### Table: elastic constant C33 and longitudinal speed of sound for crystals of three elements

Runs with MACE-MPA-0 in MACE 0.3.16 give the elastic constant C33 and longitudinal speed of sound of 14 crystals of three elements shown below. Mean atomic masses come from the chemical formulas, not from the calculations.

| crystal | structure | mean atomic mass (u) | C33 (GPa) | longitudinal speed of sound (km/s) |
|---|---|---|---|---|
| NbSi4C5 | R3m | 26.53 | 365 | 9.27 |
| Nb5SiC6 | P31m | 47.06 | 421 | 7.18 |
| Ti2AlGa | P4/mmm | 48.11 | 180 | 6.62 |
| LiZnGe | P6_3mc | 48.32 | 39 | 3.81 |
| ZrHfO4 | I-4m2 | 55.62 | 204 | 5.77 |
| HfZnO3 | R-3 | 58.37 | 212 | 4.78 |
| Mg3Te2S | I-4m2 | 60.03 | 55 | 4.35 |
| Hf2CN4 | P-3m1 | 60.72 | 260 | 5.03 |
| Ti2CuRu | P4/mmm | 65.09 | 160 | 5.39 |
| TiNi2W | P4/mmm | 87.27 | 272 | 5.16 |
| In3SbP2 | I-4m2 | 88.03 | 75 | 4.17 |
| CoRuSn4 | P4/mmm | 105.81 | 140 | 3.96 |
| InAg6Sn | P-6m2 | 110.09 | 93 | 3.08 |
| LuPdGe | P6_3mc | 118.01 | 127 | 4.01 |

Of all entries, Nb5SiC6 has the highest elastic constant C33, 421 GPa, and LiZnGe the lowest, 39 GPa. Across the table, longitudinal speeds of sound and elastic constants C33 mostly rise together. Exceptions exist, among them Ti2AlGa and Hf2CN4. The longitudinal speed of sound of Ti2AlGa is higher (6.62 km/s versus 5.03 km/s), while its elastic constant C33 is lower (180 GPa versus 260 GPa). Splitting the table gives a mean elastic constant C33 of 349 GPa for the 3 crystals that contain carbon and 142 GPa for the rest.